Here we look at 16 films with (100) faces. Their electron affinity and band gap, as listed below, are results of calculations with HSE06@PBE, performed in GPAW 26.7.0. The crystal structures used here had previously been relaxed with r2SCAN.

| crystal | crystal structure | film | electron affinity (eV) | band gap (eV) |
|---|---|---|---|---|
| GaTlTe2(100) | I4/mcm | 8.4 Å | 4.48 | 1.33 |
| CO2(100) | P4_12_12 | 4.0 Å | 2.46 | 6.92 |
| AlGa2N3(100) | Cmc2_1 | 14.2 Å | 3.18 | 3.63 |
| MgZn2Te3(100) | Imm2 | 10.9 Å | 3.14 | 2.70 |
| ZrSe2(100) | Pca2_1 | 6.7 Å | 2.94 | 1.77 |
| RbO(100) | Immm | 8.3 Å | 0.84 | 2.40 |
| HfO2(100) | Pca2_1 | 7.8 Å | 2.42 | 5.94 |
| AlGa4P5(100) | Imm2 | 5.8 Å | 4.80 | 1.15 |
| GaInAg2Se4(100) | I-4 | 12.0 Å | 5.01 | 1.31 |
| ZrSeO(100) | P4/nmm | 3.6 Å | 3.70 | 2.40 |
| AlIn2Sb3(100) | I-4m2 | 9.2 Å | 3.60 | 1.32 |
| GaAlN2(100) | Pca2_1 | 10.9 Å | 3.10 | 3.42 |
| Cd2TeSe(100) | Pmn2_1 | 8.9 Å | 3.91 | 2.07 |
| AlGa2Sb2As(100) | Imm2 | 4.3 Å | 3.82 | 1.42 |
| BaSrF4(100) | P4/nmm | 4.2 Å | 0.94 | 7.70 |
| CsAuBr3(100) | I4/mmm | 3.8 Å | 4.83 | 1.65 |

When we compare band gap and electron affinity, we find that they tend to move in opposite directions: a larger band gap mostly goes with a smaller electron affinity. Not every crystal fits this picture. For AlGa2N3(100) the band gap is 3.63 eV, which is larger than the 2.40 eV of RbO(100), but for RbO(100) the electron affinity is 0.84 eV, and that of AlGa2N3(100), 3.18 eV, is larger. Of the crystals in the table, 4 contain oxygen. Their mean band gap is 4.42 eV, whereas the remaining crystals have a mean of 2.46 eV.